Effective hole mass and band gap across a set of crystals of space group Amm2

What follows is a table of 10 crystals of space group Amm2 together with their effective hole mass and band gap. The values are not measured but calculated, using PBE as implemented in SIESTA. Before these calculations were made, the structures had been relaxed with a different method, r2SCAN.

| crystal | hole mass (mₑ) | band gap (eV) |
|---|---|---|
| ScTaSn2O6 | 0.58 | 2.295 |
| Hf2SnPbO6 | 0.59 | 2.300 |
| ScTaPb2O6 | 0.60 | 2.855 |
| ScTaGe2O6 | 0.84 | 2.931 |
| NaScHf2O6 | 1.76 | 3.249 |
| NaLaZr2O6 | 1.47 | 3.336 |
| RbScHf2O6 | 1.81 | 3.379 |
| CsScHf2O6 | 1.86 | 3.397 |
| KLaHf2O6 | 1.35 | 3.487 |
| KHf2BiO6 | 1.77 | 3.495 |

Comparing the band gap with the effective hole mass, one finds that the two mostly rise together, a larger band gap going with a larger effective hole mass in most of the table. Compare KLaHf2O6 and NaScHf2O6. Although the band gap of KLaHf2O6 is larger (3.487 eV against 3.249 eV), its effective hole mass (1.35 mₑ) is smaller than the 1.76 mₑ of NaScHf2O6. A mean effective hole mass of 0.67 mₑ is found for the 3 crystals that contain tantalum, and of 1.52 mₑ for the rest.